**Table of crystals that contain titanium with their effective electron mass, elastic constant C11 and bulk modulus**

For 16 crystals that contain titanium, the table gives the effective electron mass, elastic constant C11 and bulk modulus that PBEsol calculations in VASP yield.

| crystal | electron mass (mₑ) | C11 (GPa) | bulk modulus (GPa) |
|---|---|---|---|
| Sc2Ti2O7 (Fd-3m) | 1.1 | 384.3 | 205.5 |
| CaTiO3 (cubic perovskite) | 0.5 | 366.3 | 189.2 |
| Ti2CN4 (P-3m1) | 1.2 | 218.7 | 184.3 |
| Sr3HfTi2O9 (P-3m1) | 0.6 | 322.2 | 179.9 |
| Mg2ZrTiO6 (P4/mmm) | 0.3 | 281.0 | 178.7 |
| TiRhAs (half-Heusler) | 0.6 | 229.3 | 173.3 |
| TiAl2Ru (F-43m) | 0.4 | 194.2 | 172.3 |
| TiPtGe (half-Heusler) | 0.5 | 223.8 | 167.8 |
| Ti2NiPtGe2 (R3m) | 2.4 | 264.7 | 163.2 |
| TiSnC2 (P-4m2) | 0.4 | 266.8 | 149.0 |
| TiInAu (half-Heusler) | 0.6 | 164.6 | 119.2 |
| TiPbBi2O6 (R3) | 0.9 | 160.7 | 85.8 |
| TiCdCu2S4 (I-42m) | 0.8 | 100.6 | 83.5 |
| KTiCuN2 (P-4m2) | 0.4 | 192.3 | 80.5 |
| Sr2TiPbO6 (P4mm) | 0.3 | 194.1 | 78.5 |
| TiO2 (P3_121) | 1.2 | 59.3 | 34.9 |

The lowest elastic constant C11 belongs to TiO2 (59.3 GPa), the highest elastic constant C11 to Sc2Ti2O7 (384.3 GPa). Crystals with a higher bulk modulus mostly have a higher elastic constant C11 as well. Compare Ti2CN4 with TiSnC2: the bulk modulus is 184.3 GPa for Ti2CN4 and 149.0 GPa for TiSnC2, while the elastic constant C11 is 218.7 GPa and 266.8 GPa. So the crystal with the higher bulk modulus here has the lower elastic constant C11.